## Maximum atomic spin moment, substitution energy and maximum gap near the Fermi level of indium-doped crystals that contain oxygen

In this section we compare 14 indium-doped crystals that contain oxygen. With r2SCAN in VASP, we calculate their maximum atomic spin moment, substitution energy and maximum gap near the Fermi level, which the table lists.

| crystal | crystal structure | defect | max. spin moment of an atom (μB) | substitution energy (eV) | max. gap near the Fermi level (eV) |
|---|---|---|---|---|---|
| Cr2CoO4 | spinel | In-doped, cell of 28 atoms | 2.9 | 0.79 | 0.756 |
| WSnO5 | C2 | In-doped, cell of 28 atoms | 0.7 | 1.84 | 1.891 |
| Mg3ZnGe2O8 | R-3m | In-doped, cell of 28 atoms | 0.2 | 2.76 | 2.590 |
| SnO2 | – | In-doped, sheet, cell of 36 atoms | 0.1 | 2.37 | 3.192 |
| TiZnO3 | R3c | In-doped, cell of 40 atoms | 0.2 | 1.23 | 3.192 |
| MgZnSiO4 | Imma | In-doped, cell of 56 atoms | 0.1 | 4.49 | 3.263 |
| MgTiO3 | R3c | In-doped, cell of 40 atoms | 0.1 | 7.26 | 3.559 |
| ZrGeO4 | P4/nbm | In-doped, cell of 24 atoms | 0.1 | 2.59 | 4.017 |
| SrZrO3 | Pnma | In-doped, cell of 40 atoms | 0.1 | 8.11 | 4.220 |
| ZrO2 | Pca2_1 | In-doped, cell of 24 atoms | 0.2 | 8.12 | 4.266 |
| ZrSiO4 | I4_1/a | In-doped, cell of 60 atoms | 0.1 | 6.58 | 4.646 |
| Sr2HfSnO6 | I4/m | In-doped, cell of 40 atoms | 0.1 | 2.72 | 4.703 |
| La2MgGeO6 | R-3 | In-doped, cell of 40 atoms | 0.1 | 3.61 | 4.840 |
| MgSiO3 | R-3 | In-doped, cell of 40 atoms | 0.1 | 6.89 | 5.609 |

As a rule, the table shows a smaller maximum gap near the Fermi level for crystals whose maximum atomic spin moment is larger. Compared with In-doped SnO2, In-doped ZrO2 goes against the trend. It has a larger maximum atomic spin moment, 0.2 μB instead of 0.1 μB, and still its maximum gap near the Fermi level of 4.266 eV is larger than the 3.192 eV of In-doped SnO2. All defects here are neutral. Their energies refer to atoms exchanged with the pure elements.